Change in volume per atom and maximum atomic spin moment across point defects in crystals that contain thorium

This table gathers the change in volume per atom and maximum atomic spin moment of 8 point defects in crystals that contain thorium, all computed at the PBEsol level with the unnamed plane-wave code.

| crystal | crystal structure | defect | change in volume (%) | max. spin moment of an atom (μB) |
|---|---|---|---|---|
| ThRu2 | I4_1/amd | Fe-doped, +1% biaxial strain in the (001) plane, cell of 24 atoms | -0.57 | 2.171 |
| ThCo2Si2 | I4/mmm | Al-doped, cell of 25 atoms | 0.74 | 0.425 |
| ThPt2Si2 | Immm | 10% Fe, −1.2% biaxial strain in the (100) plane | -1.00 | 1.522 |
| ThMnSe3 | Cmcm | 16.7% P | -9.38 | 3.607 |
| ThO2 | I4/mmm | F-doped, −2% biaxial strain in the (001) plane, cell of 24 atoms | 0.46 | 0.039 |
| ThTi2O6 | C2/c | Mn-doped, cell of 36 atoms | -0.68 | 2.331 |
| ThHf2O6 | P-31m | 5.56% N | 0.61 | 0.595 |
| ThCr2Si2 | I4/mmm | Ta-doped, cell of 25 atoms | -4.54 | 1.844 |

The largest change in volume per atom in the table belongs to Al-doped ThCo2Si2 (0.74 %), the smallest to ThMnSe3 with 16.7% P (-9.38 %). Broadly speaking, change in volume per atom and maximum atomic spin moment move in opposite directions in this table. One departure from the rule concerns Fe-doped ThRu2 and ThPt2Si2 with 10% Fe. Although Fe-doped ThRu2 has the larger change in volume per atom (-0.57 %, compared with -1.00 %), its maximum atomic spin moment of 2.171 μB is larger than the 1.522 μB of ThPt2Si2 with 10% Fe. A further departure from the trend concerns Mn-doped ThTi2O6 and Ta-doped ThCr2Si2. Although the change in volume per atom of Mn-doped ThTi2O6 is larger, at -0.68 % compared with -4.54 %, its maximum atomic spin moment is larger, with 2.331 μB against 1.844 μB for Ta-doped ThCr2Si2. For the 3 members of the table that contain oxygen, the mean change in volume per atom comes to 0.13 %. The other crystals reach a mean of -2.95 %.